### Mean nearest-neighbour distance, effective electron mass and density in crystals of space group Cm that contain oxygen from calculations

This table lists the mean nearest-neighbour distance, effective electron mass and density of 13 crystals of space group Cm that contain oxygen. The values were calculated with PBEsol in Quantum ESPRESSO 7.5. The calculations did not produce the mean atomic mass. It was worked out from the formula.

```
crystal,mean atomic mass (u),mean nearest-neighbour distance (Å),electron mass (mₑ),density (g/cm³)
La3YO6,60,2.33,1.18,6.516
ZrHf2TiO8,52,2.00,1.04,6.470
Na3LiC2O6,16,1.61,0.68,2.378
NaLi7O4,11,1.95,0.66,2.110
KPH2SO3,19,1.51,0.45,2.239
InPN2O,38,1.72,0.45,4.763
MgSiO3,20,1.74,0.39,3.295
ScGa3O6,35,1.92,0.30,5.508
In2SiGeO7,40,1.76,0.30,5.388
MgZnO2,30,1.97,0.26,4.271
ScIn3O6,49,2.07,0.25,6.317
Mg2Zn3CdO6,38,1.98,0.19,5.024
MgZn3Cd2O6,45,2.00,0.12,5.689
```

Knowing the effective electron mass of a crystal in this table does not help much to guess its mean nearest-neighbour distance. La3YO6 has an effective electron mass of 1.18 mₑ. This is the largest effective electron mass in the table. MgZn3Cd2O6 has the smallest effective electron mass, at 0.12 mₑ.